Below are the minimum direct gap and effective electron mass of 15 crystals that contain germanium. Each value was computed with PW91 in SIESTA. Structural relaxation preceded the calculations and was done with PBE.

```json
[
  {"crystal": "Si4GeSn", "structure": "Imm2", "minimum direct gap (eV)": 0.365, "electron mass (mₑ)": 0.3},
  {"crystal": "Ge2SnTe2Se", "structure": "Cm", "minimum direct gap (eV)": 0.438, "electron mass (mₑ)": 0.2},
  {"crystal": "In2Cd3GeO8", "structure": "Cm", "minimum direct gap (eV)": 0.442, "electron mass (mₑ)": 0.1},
  {"crystal": "HfGe3O8", "structure": "Pmmm", "minimum direct gap (eV)": 0.832, "electron mass (mₑ)": 0.2},
  {"crystal": "HfGeO4", "structure": "P-4m2", "minimum direct gap (eV)": 0.910, "electron mass (mₑ)": 0.2},
  {"crystal": "Si9Ge5", "structure": "Cm", "minimum direct gap (eV)": 0.984, "electron mass (mₑ)": 0.2},
  {"crystal": "Hf3GeO8", "structure": "Pmmm", "minimum direct gap (eV)": 1.219, "electron mass (mₑ)": 0.3},
  {"crystal": "Ti3GeO8", "structure": "Pmmm", "minimum direct gap (eV)": 1.234, "electron mass (mₑ)": 0.5},
  {"crystal": "Si2Ge3PbN8", "structure": "Pm", "minimum direct gap (eV)": 1.271, "electron mass (mₑ)": 0.3},
  {"crystal": "HfGeO4", "structure": "Cmmm", "minimum direct gap (eV)": 1.276, "electron mass (mₑ)": 0.3},
  {"crystal": "Zn4SiGeSn2N8", "structure": "P1", "minimum direct gap (eV)": 1.303, "electron mass (mₑ)": 0.2},
  {"crystal": "Zr2HfGe3O9", "structure": "P-3m1", "minimum direct gap (eV)": 2.019, "electron mass (mₑ)": 0.6},
  {"crystal": "Ge2N2O", "structure": "Cmc2_1", "minimum direct gap (eV)": 2.620, "electron mass (mₑ)": 0.3},
  {"crystal": "SiGeO4", "structure": "F-43m", "minimum direct gap (eV)": 3.999, "electron mass (mₑ)": 0.6},
  {"crystal": "SiGeO4", "structure": "P2_1", "minimum direct gap (eV)": 4.234, "electron mass (mₑ)": 0.6}
]
```

In most of the table, where the minimum direct gap is larger, the effective electron mass is larger as well. Si9Ge5 and Si4GeSn run against this tendency. Although the minimum direct gap of Si9Ge5 is larger, 0.984 eV as against 0.365 eV, its effective electron mass (0.2 mₑ) is smaller than that of Si4GeSn (0.3 mₑ). SiGeO4 (P2_1) has the largest minimum direct gap in the table (4.234 eV). The smallest minimum direct gap is found for Si4GeSn (0.365 eV).